# Density of states near the Fermi level and volume per atom across crystals of four elements

Below you'll find 7 crystals of four elements with their density of states near the Fermi level and volume per atom. These are calculated values. The method was r2SCAN, run in VASP 6.6.1. The mean atomic mass column comes straight from the formula, not from any calculation.

\begin{tabular}{lrrr}
\hline
crystal & DOS within 0.2 eV of the Fermi level (states/eV per atom) & volume per atom (Å³) & mean atomic mass (u) \\
\hline
Ba2CuAuAs2 (P-6m2) & 0.08 & 26.468 & 114.2 \\
In2B2Sb3As (Pmm2) & 0.13 & 24.545 & 86.4 \\
RbV2BiO6 (I-42m) & 0.32 & 11.550 & 49.2 \\
HfTi2CN2 (P-3m1) & 0.32 & 10.521 & 52.4 \\
Ti2Nb2CN3 (P4mm) & 0.41 & 10.321 & 41.9 \\
Ni3Pd2RuSi3 (Amm2) & 0.44 & 12.298 & 63.8 \\
Ti2V2PdSi3 (Pmmm) & 0.66 & 13.715 & 48.5 \\
\hline
\end{tabular}

Crystals with a higher density of states near the Fermi level mostly have a lower mean atomic mass. It is a tendency, not a strict rule. Ni3Pd2RuSi3 and RbV2BiO6 go against this. Ni3Pd2RuSi3 has the higher density of states near the Fermi level, 0.44 states/eV per atom against 0.32 states/eV per atom. Yet its mean atomic mass is higher, 63.8 u against 49.2 u. For the 3 crystals that contain titanium, I get a mean density of states near the Fermi level of 0.46 states/eV per atom. The remaining ones give 0.24 states/eV per atom.